### Calculated maximum atomic spin moments of crystals that contain cobalt

Here we summarize BLYP calculations in VASP of the maximum atomic spin moments for 16 crystals that contain cobalt. All calculations start from structures relaxed with PBEsol. Note that the mean atomic mass comes from the formula alone, not from the calculations.

| crystal | mean atomic mass (u) | max. spin moment of an atom (μB) |
|---|---|---|
| Fe4CoPt5 (P4/mmm) | 126 | 2.802 |
| Fe3CoNiPd (Amm2) | 65 | 2.681 |
| Co2CuAg (Cm) | 72 | 1.577 |
| MnFeCo5Pt (Pmmm) | 75 | 2.522 |
| FeCoCuPd (Pmmm) | 71 | 2.863 |
| KYCoO3 (Imm2) | 39 | 0.884 |
| Co3Rh (Cu3Au type) | 70 | 1.593 |
| MnFeCoNi5 (Pmm2) | 58 | 3.101 |
| MnFeCoPt (Pmmm) | 91 | 2.005 |
| FeCoPtRh (Pmmm) | 103 | 2.802 |
| Fe6CoNi2Pd2Pt (Cm) | 77 | 2.726 |
| MnCo3 (P4/mmm) | 58 | 2.911 |
| FeCoAuPd (Pmmm) | 105 | 2.952 |
| Co3Cu3Sb2 (P-4m2) | 76 | 0.978 |
| ZnCoPb2S4 (P4/mmm) | 83 | 1.361 |
| FeCoNiPd (Pmmm) | 70 | 2.817 |

Knowing the mean atomic mass of a crystal here tells you little about its maximum atomic spin moment. The crystals FeCoCuPd and Co3Rh have nearly the same mean atomic mass, 71 u and 70 u, but clearly different values of maximum atomic spin moment, 2.863 μB and 1.593 μB.

Keep in mind that such calculations say nothing about whether every one of these crystals can be made, and some are known only from theory.